For 7 crystals that contain antimony, the table shows mean nearest-neighbour distance and isotopically pure lattice thermal conductivity at 300 K. These are results of PET-MAD-S 1.6+D3(BJ) calculations run in UPET.

```
crystal     structure  mean nearest-neighbour distance (Å)  lattice thermal conductivity at 300 K, single isotopes (W/(m K))
AlB2Sb3         I-4m2                                 2.36                                                              64.6
Al3Sb2P         I-4m2                                 2.53                                                              30.3
AlGa2Sb3        I-4m2                                 2.65                                                              38.2
In2SbAs         P-4m2                                 2.69                                                              12.7
AlIn2Sb3        I-4m2                                 2.74                                                              11.0
InSb      zinc blende                                 2.82                                                              17.0
BaMg2Sb2        P-3m1                                 3.01                                                               6.7
```

- Of the crystals listed, AlB2Sb3 has the highest isotopically pure lattice thermal conductivity at 300 K (64.6 W/(m K)). The lowest belongs to BaMg2Sb2 (6.7 W/(m K)).
- Broadly, as the mean nearest-neighbour distance rises here, the isotopically pure lattice thermal conductivity at 300 K falls.
- One exception: AlGa2Sb3 has a larger mean nearest-neighbour distance than Al3Sb2P, 2.65 Å against 2.53 Å, but a higher isotopically pure lattice thermal conductivity at 300 K, 38.2 W/(m K) against 30.3 W/(m K).
- The 4 crystals that contain aluminium have a mean isotopically pure lattice thermal conductivity at 300 K of 36.0 W/(m K). The others average 12.1 W/(m K).